The mean nearest-neighbour distance, formation energy and density of 9 crystals of space group P-3m1 that contain carbon were computed at the MACE-MPA-0 level with MACE. The table below gives the results. No calculation was needed for the mean atomic mass, which followed from the formula. Calculations of this kind left open whether all these crystals can be made. Several of them are known only as computed structures.

\begin{tabular}{lrrrr}
\hline
crystal & mean atomic mass (u) & mean nearest-neighbour distance (Å) & formation energy (eV/atom) & density (g/cm³) \\
\hline
Ta2VC3 & 74.8 & 2.1756 & -0.5472 & 11.8 \\
TaNbC & 95.3 & 2.1959 & -0.5771 & 11.4 \\
TaNb2C3 & 67.1 & 2.2364 & -0.5804 & 9.8 \\
Ta3Nb3C2S4 & 81.2 & 2.3713 & -0.5470 & 9.3 \\
CrMo3C2N2 & 49.0 & 2.1185 & -0.1484 & 8.4 \\
VMoC2 & 42.7 & 2.1422 & -0.1586 & 7.1 \\
Ti2NbCN2 & 38.1 & 2.1542 & -1.2794 & 6.2 \\
Rb2PtC2 & 78.0 & 2.1599 & -0.1295 & 5.0 \\
Rb4PdPtC4 & 69.1 & 2.1577 & -0.0815 & 4.4 \\
\hline
\end{tabular}

Of all entries, Ta3Nb3C2S4 gave the largest mean nearest-neighbour distance (2.3713 Å) and CrMo3C2N2 the smallest (2.1185 Å). The mean atomic mass mostly rose with the mean nearest-neighbour distance across the table. Against this, TaNb2C3 had a larger mean nearest-neighbour distance than Rb2PtC2 (2.2364 Å and 2.1599 Å), while its mean atomic mass was lower (67.1 u and 78.0 u). The mean nearest-neighbour distance hardly differed between Ti2NbCN2 (2.1542 Å) and Rb2PtC2 (2.1599 Å), while the mean atomic mass did: 38.1 u against 78.0 u.